Calculations with RPBE in VASP supply the electron affinity, ionisation energy and minimum direct gap of the 8 films with (010) faces shown below. Structural relaxation preceded these calculations and was carried out with PBE.

```
crystal         crystal structure    film  electron affinity (eV)  ionisation energy (eV)  minimum direct gap (eV)
TiO2(010)                    Pnma   9.4 Å                     4.3                     7.2                    3.085
GaIn4As5(010)                Imm2  10.8 Å                     4.2                     4.8                    0.632
ZnCd2Se2S(010)                 Cm   8.4 Å                     4.1                     5.8                    1.695
AlIn2AsP2(010)               Imm2  12.4 Å                     3.8                     5.1                    1.311
AlGaInAs3(010)               Imm2   4.2 Å                     3.7                     5.1                    1.403
ZrHfO4(010)                    Pc  15.9 Å                     3.3                     7.1                    3.893
Sc4AlInN6(010)               Cmmm  13.4 Å                     3.2                     3.6                    0.451
Pb5SeS4(010)                 C2/m   8.6 Å                     3.1                     4.6                    1.504
```

Taken as a whole, the table shows a larger minimum direct gap for crystals whose ionisation energy is higher. The tendency does not hold for AlIn2AsP2(010) and Pb5SeS4(010). With an ionisation energy of 5.1 eV, AlIn2AsP2(010) lies above Pb5SeS4(010) at 4.6 eV, yet the minimum direct gap of AlIn2AsP2(010) is smaller, with 1.311 eV against 1.504 eV. At the upper end of the range in minimum direct gap stands ZrHfO4(010), with 3.893 eV. At the lower end stands Sc4AlInN6(010), with 0.451 eV.